A table of maximum shift of a host atom, defect formation energy and density of states near the Fermi level for point defects in crystals that contain platinum

For 13 point defects in crystals that contain platinum, the table gives the maximum shift of a host atom, defect formation energy and density of states near the Fermi level. These are calculated values, obtained with rev-vdW-DF2 in VASP 6.6.1.

<table>
<tr><th>crystal</th><th>crystal structure</th><th>defect</th><th>max. shift of a host atom (Å)</th><th>defect formation energy (eV)</th><th>DOS within 0.4 eV of the Fermi level (states/eV per atom)</th></tr>
<tr><td>PtSe2</td><td>CdI2 type</td><td>Li interstitial, +2.4% biaxial strain in the (0001) plane, cell of 28 atoms</td><td>0.08</td><td>-0.984</td><td>0.31</td></tr>
<tr><td>TaPtSnS6</td><td>P3m1</td><td>O interstitial, cell of 37 atoms</td><td>0.29</td><td>-0.718</td><td>0.21</td></tr>
<tr><td>Pt2SnSe6</td><td>P-3m1</td><td>O interstitial, cell of 37 atoms</td><td>0.55</td><td>-0.550</td><td>0.21</td></tr>
<tr><td>Pt4TeSe3S4</td><td>Cm</td><td>S-on-Se antisite (site 3 of 3), cell of 24 atoms</td><td>0.09</td><td>-0.100</td><td>0.21</td></tr>
<tr><td>PdPtTe2</td><td>R3m</td><td>Pd interstitial, cell of 29 atoms</td><td>0.14</td><td>0.000</td><td>0.48</td></tr>
<tr><td>TaPtSe4</td><td>P-3m1</td><td>Ta interstitial, cell of 25 atoms</td><td>0.41</td><td>0.246</td><td>0.44</td></tr>
<tr><td>Pt3Te2Se2S2</td><td>P3m1</td><td>Pt-on-Te antisite (site 2 of 2), cell of 36 atoms</td><td>0.17</td><td>1.050</td><td>0.30</td></tr>
<tr><td>NiPtTe2</td><td>R3m</td><td>Pt vacancy, +1.5% biaxial strain in the (0001) plane, cell of 27 atoms</td><td>0.71</td><td>1.290</td><td>0.55</td></tr>
<tr><td>PtTe</td><td>R-3m</td><td>Pt-on-Te antisite, cell of 28 atoms</td><td>0.25</td><td>1.504</td><td>0.51</td></tr>
<tr><td>PtSnTe4</td><td>P2/m</td><td>Te-on-Pt antisite, cell of 24 atoms</td><td>0.38</td><td>1.525</td><td>0.46</td></tr>
<tr><td>NiPtS2</td><td>R3m</td><td>Pt vacancy, cell of 27 atoms</td><td>1.43</td><td>1.582</td><td>0.60</td></tr>
<tr><td>HfPtSe4</td><td>P-3m1</td><td>Pt vacancy, cell of 23 atoms</td><td>0.76</td><td>3.137</td><td>0.27</td></tr>
<tr><td>TiPtS4</td><td>P-3m1</td><td>Pt vacancy, cell of 23 atoms</td><td>0.63</td><td>3.861</td><td>0.41</td></tr>
</table>

In this table, the Pt vacancy in NiPtS2 has the largest maximum shift of a host atom, at 1.43 Å, and the Li interstitial in PtSe2 the smallest, at 0.08 Å. If you sort the crystals by maximum shift of a host atom, the defect formation energy mostly increases along with it, though a few crystals break the pattern. One exception is the O interstitial in Pt2SnSe6, with a maximum shift of a host atom of 0.55 Å and a defect formation energy of -0.550 eV, compared with the Pt-on-Te antisite in Pt3Te2Se2S2, with a maximum shift of a host atom of 0.17 Å and a defect formation energy of 1.050 eV. Its maximum shift of a host atom is larger, but its defect formation energy is lower. Defects are taken as neutral, and atoms removed or added are exchanged with the pure elements.